This entry covers 10 crystals of three elements. Their density and effective hole mass were calculated with optB88-vdW, using CP2K.

| crystal | structure | density (g/cm³) | hole mass (mₑ) |
|---|---|---|---|
| Na2Cd3Se4 | P-43m | 4.41 | 0.291 |
| GeBi2Te4 | R3m | 6.83 | 0.292 |
| Hf3Se5S | R3 | 7.05 | 0.338 |
| AlB7P8 | Pmm2 | 2.11 | 0.462 |
| B2PN | Cmm2 | 2.12 | 0.510 |
| Al2CdS4 | spinel | 3.50 | 0.707 |
| NaInS2 | R-3m | 3.89 | 0.812 |
| InPS4 | I-4 | 3.09 | 0.844 |
| TaSbCl8 | Cmmm | 3.57 | 1.116 |
| Ba3Zr2O7 | I4/mmm | 5.92 | 1.370 |

The highest density here is 7.05 g/cm³, for Hf3Se5S. The lowest is 2.11 g/cm³, for AlB7P8. The density and the effective hole mass show no clear relation in this table. The 3 crystals that contain phosphorus have a mean density of 2.44 g/cm³. The others have a mean of 5.02 g/cm³.